## Table of maximum shift of a host atom, outward shift of the neighbours, gap between filled and empty levels and defect formation energy for point defects in crystals that contain magnesium

Each row of the table is one of 7 point defects in crystals that contain magnesium. The columns give the maximum shift of a host atom, outward shift of the neighbours, gap between filled and empty levels and defect formation energy. All entries were obtained with r2SCAN in VASP.

| crystal | crystal structure | defect | max. shift of a host atom (Å) | mean outward shift of neighbours (Å) | gap between filled and empty levels (eV) | defect formation energy (eV) |
|---|---|---|---|---|---|---|
| MgZn3CdSe5 | Imm2 | Cd-on-Zn antisite (site 2 of 3), cell of 30 atoms | 0.172 | 0.160 | 1.79 | 0.22 |
| Mg4ZnO5 | R-3m | Zn-on-Mg antisite (site 2 of 2), cell of 40 atoms | 0.028 | 0.028 | 4.12 | 2.94 |
| Mg2ZnO3 | P2_1/m | Zn vacancy, cell of 23 atoms | 0.127 | 0.095 | 0.00 | 5.84 |
| MgZn4CdO6 | P3m1 | Mg-on-Zn antisite (site 4 of 4), cell of 36 atoms | 0.033 | -0.015 | 0.73 | -2.54 |
| Mg4CdSe5 | R3m | Mg vacancy (site 3 of 4), cell of 29 atoms | 0.045 | 0.031 | 0.00 | 5.73 |
| MgSc2S4 | spinel | Mg vacancy, cell of 27 atoms | 0.039 | 0.035 | 0.00 | 6.04 |
| Mg2SnS3 | Immm | S vacancy (site 1 of 2), cell of 29 atoms | 0.407 | 0.034 | 0.65 | 3.06 |

Split the table into the 4 crystals that contain zinc and the others. The mean gap between filled and empty levels is 1.66 eV in the first group. It is 0.22 eV in the second. Where the gap between filled and empty levels is larger, the defect formation energy is mostly lower. Compare the Zn-on-Mg antisite in Mg4ZnO5 with the Mg-on-Zn antisite in MgZn4CdO6. The Zn-on-Mg antisite in Mg4ZnO5 has the larger gap between filled and empty levels of the two, 4.12 eV against 0.73 eV. Its defect formation energy is still higher, 2.94 eV against -2.54 eV. This pair is an exception. Each defect is neutral. Its energy counts exchanged atoms against the pure elements.